## A table of outward shift of the neighbours and maximum shift of a host atom for point defects in crystals that contain titanium

The table lists outward shift of the neighbours and maximum shift of a host atom for 20 point defects in crystals that contain titanium. All values were obtained from GFN1-xTB calculations in tblite.

\begin{tabular}{lrrrr}
\hline
crystal & crystal structure & defect & mean outward shift of neighbours (Å) & max. shift of a host atom (Å) \\
\hline
Ti2O & CdI2 type & O vacancy, cell of 26 atoms & -0.082 & 0.087 \\
Ti6CN5 & P2/m & C-on-N antisite (site 3 of 3), cell of 24 atoms & 0.001 & 0.027 \\
Ti4CN3 & Pmmm & N-on-C antisite, cell of 32 atoms & 0.005 & 0.033 \\
Ti3CN2 & P-3m1 & C vacancy, cell of 23 atoms & -0.022 & 0.023 \\
HfTi4N5 & R-3m & N vacancy (site 1 of 3), cell of 39 atoms & -0.036 & 0.083 \\
HfTi3CN3 & R3m & Hf vacancy, cell of 31 atoms & 0.079 & 0.109 \\
Ti8C5 & R-3m & Ti vacancy (4-fold site), cell of 25 atoms & 0.071 & 0.078 \\
Ti5CN4 & C2/m & N vacancy (site 1 of 2), cell of 29 atoms & -0.044 & 0.070 \\
Ti2VCN2 & P3m1 & N vacancy (next to 3 Ti and 3 V), cell of 23 atoms & -0.047 & 0.101 \\
TiN & NiAs type & Ti vacancy, cell of 35 atoms & 0.126 & 0.135 \\
HfTi5C3N3 & Pm & N-on-C antisite (site 2 of 3), cell of 24 atoms & -0.006 & 0.061 \\
TiSeS & – & S-on-Se antisite, sheet, cell of 36 atoms & -0.025 & 0.038 \\
Ti & hcp & Ti vacancy, +2.4\% biaxial strain in the (0001) plane, cell of 35 atoms & -0.004 & 0.015 \\
TiMoSe2S2 & P-6m2 & S-on-Mo antisite, cell of 24 atoms & -0.013 & 0.546 \\
ZrTi5N6 & P-3m1 & Ti vacancy (site 1 of 3), cell of 47 atoms & 0.105 & 0.113 \\
Ti4CN & Cmmm & N vacancy, cell of 23 atoms & -0.021 & 0.111 \\
Ti2CN & Pmmn & Ti vacancy (next to 2 C and 4 N), cell of 31 atoms & 0.098 & 0.117 \\
Ti2C & Fd-3m & C vacancy, cell of 23 atoms & -0.013 & 0.037 \\
HfTi3N4 & P4/mmm & N vacancy (next to 1 Hf and 5 Ti), cell of 31 atoms & -0.065 & 0.095 \\
HfTi3C2N2 & Pmm2 & Hf vacancy, cell of 31 atoms & 0.036 & 0.080 \\
\hline
\end{tabular}

Across these crystals, maximum shift of a host atom does not follow outward shift of the neighbours in any evident way. We find the smallest maximum shift of a host atom for the Ti vacancy in Ti, 0.015 Å, and the largest for the S-on-Mo antisite in TiMoSe2S2, 0.546 Å.